# Calculated minimum direct gaps of crystals of space group P2_1/m that contain oxygen

The following table contains calculated minimum direct gaps for 11 crystals of space group P2_1/m that contain oxygen. The calculations were done with r2SCAN in GPAW 26.7.0. The column with the mean atomic mass is determined by the formula of each crystal rather than by the calculations.

```
crystal  mean atomic mass (u)  minimum direct gap (eV)
KClO3                    24.5                     5.98
SrSO3                    33.5                     4.96
YScO3                    36.4                     4.90
K2HBrO                   35.0                     4.30
ZrTiO4                   33.8                     4.01
HfTiO4                   48.4                     3.36
TaNbO5                   50.6                     3.35
BaTeO3                   62.6                     3.17
PbTeO3                   76.6                     2.81
Hf2N2O                   80.2                     2.25
Ag2CO3                   46.0                     1.53
```

The smallest minimum direct gap in this set is that of Ag2CO3 (1.53 eV), and the largest is that of KClO3 (5.98 eV). In general, the mean atomic mass is lower where the minimum direct gap is larger, though not in every case. This does not hold for BaTeO3 and Ag2CO3. Although the minimum direct gap of BaTeO3 is larger (3.17 eV compared with 1.53 eV), its mean atomic mass of 62.6 u is higher than the 46.0 u of Ag2CO3.